**Crystals of two elements: density of states near the Fermi level and Fermi velocity**

The density of states near the Fermi level and Fermi velocity of 8 crystals of two elements were calculated with PBE in VASP and are tabulated below. All structures are those obtained by prior relaxation with PBEsol. Unlike the other quantities, the mean atomic mass is taken from the formula rather than calculated.

```
crystal            DOS within 0.2 eV of the Fermi level (states/eV per atom)  mean atomic mass (u)  mean Fermi velocity (×10⁵ m/s)
Al2Cu (CdI2 type)                                                        0.2                  39.2                            10.1
Al3Ag (P-6m2)                                                            0.4                  47.2                             9.3
ReMo2 (Fmmm)                                                             0.9                 126.0                             6.6
YB2 (P6/mmm)                                                             0.3                  36.8                             6.1
LaGa2 (P6/mmm)                                                           0.5                  92.8                             4.6
RhMo3 (P-6m2)                                                            1.0                  97.7                             3.9
PdPt (P4/mmm)                                                            1.8                 150.8                             3.4
Cr2Tl (I4/mmm)                                                           0.9                 102.8                             3.0
```

Crystals with a higher density of states near the Fermi level generally have a lower Fermi velocity. Although the density of states near the Fermi level of ReMo2 is higher than that of LaGa2 (0.9 states/eV per atom against 0.5 states/eV per atom), its Fermi velocity is higher (6.6 ×10⁵ m/s against 4.6 ×10⁵ m/s). Among these crystals the Fermi velocity is highest for Al2Cu (10.1 ×10⁵ m/s) and lowest for Cr2Tl (3.0 ×10⁵ m/s).